**Calculated minimum direct gap, density and mean nearest-neighbour distance of crystals that contain nitrogen**

The values in the table were not taken from experiment but calculated with MS2 in VASP 6.6.1: they gave the minimum direct gap, density and mean nearest-neighbour distance of 15 crystals that contain nitrogen. Only the mean atomic mass was independent of the calculations, being fixed by the formula of each crystal.

| crystal | minimum direct gap (eV) | mean atomic mass (u) | density (g/cm³) | mean nearest-neighbour distance (Å) |
|---|---|---|---|---|
| YScInN3 (Imm2) | 1.9 | 48.5 | 6.2 | 2.2982 |
| ScInN2 (P4/mmm) | 1.0 | 46.9 | 6.5 | 2.2889 |
| Sc2InN3 (P-3m1) | 2.4 | 41.1 | 5.8 | 2.2628 |
| ScN (rock salt) | 1.2 | 29.5 | 4.3 | 2.2495 |
| ScIn3N4 (P3m1) | 0.5 | 55.7 | 6.0 | 2.1434 |
| ScGaN2 (Pmmn) | 1.9 | 35.7 | 5.7 | 2.1317 |
| MgWN2 (P6_3/mmc) | 1.8 | 59.0 | 10.2 | 2.1254 |
| Li2ZrN2 (P-3m1) | 2.6 | 26.6 | 4.4 | 2.1094 |
| YScAlN3 (C2/m) | 0.8 | 33.8 | 4.8 | 2.1070 |
| Sr2CrN3 (P-1) | 1.2 | 44.9 | 4.8 | 2.0484 |
| Y2ScAl2N5 (R3m) | 2.7 | 34.7 | 4.1 | 2.0206 |
| GaInN2 (R3m) | 0.2 | 53.1 | 6.6 | 1.9851 |
| GaN (wurtzite) | 2.1 | 41.9 | 6.2 | 1.9352 |
| AlN (wurtzite) | 4.7 | 20.5 | 3.3 | 1.8853 |
| Si3N4 (P6_3/m) | 5.0 | 20.0 | 3.2 | 1.7315 |

On the whole, the mean atomic mass was higher where the density was higher. This did not hold for ScInN2 and ScIn3N4. Although the density was higher for ScInN2 (6.5 g/cm³) than for ScIn3N4 (6.0 g/cm³), the mean atomic mass of ScInN2 (46.9 u) was lower than that of ScIn3N4 (55.7 u). The heavier atoms of ScIn3N4 would have raised its density, yet it was less dense than ScInN2. This was because each atom of ScIn3N4 occupied more space, 15.36 Å³ against 12.08 Å³. Mean atomic mass divided by volume per atom gives the density, so the volume difference decided it.